## Density and entropy at 298 K for crystals of space group P6_3/mmc

For 8 crystals of space group P6_3/mmc, the table shows density and entropy at 298 K. These are results of PET-OMAD-S calculations run in UPET.

| crystal | density (g/cm³) | entropy at 298 K (J/(K·mol of atoms)) |
|---|---|---|
| Au | 19.30 | 49 |
| BaAgSb | 6.67 | 48 |
| BaO | 5.22 | 35 |
| Cu | 9.32 | 32 |
| HfBeSi | 8.62 | 21 |
| ZrBeSi | 4.99 | 18 |
| TiBeSi | 3.83 | 17 |
| ScN | 3.73 | 15 |

Au has the highest entropy at 298 K in the table, at 49 J/(K·mol of atoms), and ScN the lowest, at 15 J/(K·mol of atoms). A higher entropy at 298 K tends to go with a higher density, though not in every case.

BaAgSb and Cu are an exception. The entropy at 298 K of BaAgSb, 48 J/(K·mol of atoms), exceeds that of Cu, 32 J/(K·mol of atoms), yet the density of BaAgSb is lower: 6.67 g/cm³ against 9.32 g/cm³. The entropy at 298 K increases step by step in TiBeSi 17 J/(K·mol of atoms), ZrBeSi 18 J/(K·mol of atoms), HfBeSi 21 J/(K·mol of atoms), a series in which one element descends one group. The 3 crystals that contain beryllium have a mean entropy at 298 K of 19 J/(K·mol of atoms). The others average 36 J/(K·mol of atoms).